We calculated the net spin moment per atom and density of states near the Fermi level of 6 films that contain cobalt. The method was BEEF-vdW, and the program was VASP 6.6.1. The results fill the table below. These calculations start from structures that were already relaxed with PBEsol.

```
crystal,crystal structure,film,net moment per atom (μB),DOS within 0.2 eV of the Fermi level (states/eV per atom)
Fe3Co2(001),I4/mmm,7.0 Å,2.44,1.31
CoNi(11-20),WC type,6.1 Å,1.23,1.34
MnAlCo2(110),Heusler,8.0 Å,1.09,0.85
Al5Co4Ru(101),–,"11 Å, Al at the surface",0.18,0.55
Ti2Co(110),I4/mmm,10.4 Å,0.12,1.06
Ta10CoRuMo8(110),–,"9 Å, Ru at the surface",0.06,0.79
```

At the top for net spin moment per atom stands Fe3Co2(001), with 2.44 μB. At the bottom stands Ta10CoRuMo8(110), with 0.06 μB. As a rule, the density of states near the Fermi level goes up with the net spin moment per atom. It is a tendency, not a law. Fe3Co2(001) and CoNi(11-20) go against the trend. The net spin moment per atom is 2.44 μB for Fe3Co2(001) and 1.23 μB for CoNi(11-20). But the density of states near the Fermi level is 1.31 states/eV per atom for Fe3Co2(001) and 1.34 states/eV per atom for CoNi(11-20), so it is lower for Fe3Co2(001).